The density and volume per atom of crystals of space group I4/mmm

We calculated the density and volume per atom for 17 crystals of space group I4/mmm with LDA in Quantum ESPRESSO 7.5, and the results are listed below. You do not need a calculation for the mean atomic mass: it comes straight from the formula.

```
crystal      density (g/cm³)  volume per atom (Å³)  mean atomic mass (u)
Pt2Si                 15.461                 14.97                   139
SrAu2Si2               9.461                 18.88                   108
AlIn3                  6.859                 22.48                    93
Hf4NbN5               13.260                 10.98                    88
ScAg2                  8.318                 17.35                    87
WSi2                  10.112                 13.14                    80
SrAg2Si2               6.311                 18.92                    72
Ba2GaInO4F2            6.929                 13.45                    56
SrCu2Si2               5.529                 16.27                    54
RbZn2Al2               4.154                 21.60                    54
ZrCo2Si2               6.869                 12.83                    53
ZrNi2Si2               6.716                 13.09                    53
YNi2Si2                6.152                 14.17                    52
SrCo2Si2               5.623                 15.45                    52
Ba2GaFeO4F2            6.684                 12.48                    50
Ga2SeO2                6.512                 12.77                    50
ScCu2Si2               5.494                 13.80                    46
```

As a general tendency, the mean atomic mass is higher where the density is higher. Ba2GaFeO4F2 and RbZn2Al2 go against this. With 6.684 g/cm³, Ba2GaFeO4F2 has the higher density (for RbZn2Al2 it is 4.154 g/cm³), but the mean atomic mass of Ba2GaFeO4F2, 50 u, is lower than that of RbZn2Al2, 54 u.

Although its atoms are heavier, RbZn2Al2 is less dense than Ba2GaFeO4F2. The reason is the volume per atom: 21.60 Å³ for RbZn2Al2 against 12.48 Å³ for Ba2GaFeO4F2. Since density is mean atomic mass over volume per atom, that is all there is to it. ZrCo2Si2 and SrAg2Si2 are another exception: ZrCo2Si2 has the higher density (6.869 g/cm³ against 6.311 g/cm³), yet its mean atomic mass is lower than that of SrAg2Si2 (53 u against 72 u). SrAg2Si2 has the heavier atoms but also the larger volume per atom, 18.92 Å³ compared with 12.83 Å³ for ZrCo2Si2. The extra room explains why SrAg2Si2 ends up the less dense of the two.